Table: defect formation energy, outward shift of the neighbours and maximum shift of a host atom, point defects in crystals that contain gallium

Table of defect formation energy, outward shift of the neighbours and maximum shift of a host atom, calculated with PBE in VASP, covering 9 point defects in crystals that contain gallium.

```
crystal    crystal structure                                                defect  defect formation energy (eV)  mean outward shift of neighbours (Å)  max. shift of a host atom (Å)
Ga2In3As5                 Cm     Ga-on-In antisite (site 3 of 3), cell of 30 atoms                          −0.2                                −0.137                           0.14
GaAlSb2                  R3m                   Ga-on-Al antisite, cell of 28 atoms                           0.0                                −0.004                           0.00
GaCu6Pt               P4/mmm  Cu vacancy (next to 8 Cu and 4 Ga), cell of 31 atoms                           0.6                                −0.025                           0.04
GaIn3N4                   Pm     In-on-Ga antisite (site 2 of 2), cell of 32 atoms                           1.0                                 0.153                           0.16
Ga2PN                    R3m                    Ga-on-P antisite, cell of 28 atoms                           2.2                                 0.054                           0.15
AlGa2P3                 C2/m    P vacancy (next to 3 Ga and 1 P), cell of 23 atoms                           2.2                                −0.102                           0.37
Al4GaP5                  R3m      P-on-Al antisite (site 2 of 4), cell of 30 atoms                           3.1                                 0.037                           0.06
YSc4GaN6                P2/m             N vacancy (site 2 of 4), cell of 23 atoms                           3.7                                 0.076                           0.18
MgGa4CdO8              F-43m                   Cd-on-Ga antisite, cell of 28 atoms                           3.9                                 0.189                           0.24
```

Of all entries, the Cd-on-Ga antisite in MgGa4CdO8 shows the largest outward shift of the neighbours (0.189 Å) and the Ga-on-In antisite in Ga2In3As5 the smallest (−0.137 Å). In crystals whose defect formation energy is higher, the outward shift of the neighbours is mostly larger.

Compare the P-on-Al antisite in Al4GaP5 with the In-on-Ga antisite in GaIn3N4: the P-on-Al antisite in Al4GaP5 has the higher defect formation energy (3.1 eV against 1.0 eV) but the smaller outward shift of the neighbours (0.037 Å against 0.153 Å). For the 3 entries that contain nitrogen, the mean outward shift of the neighbours comes to 0.094 Å, against −0.007 Å for the others.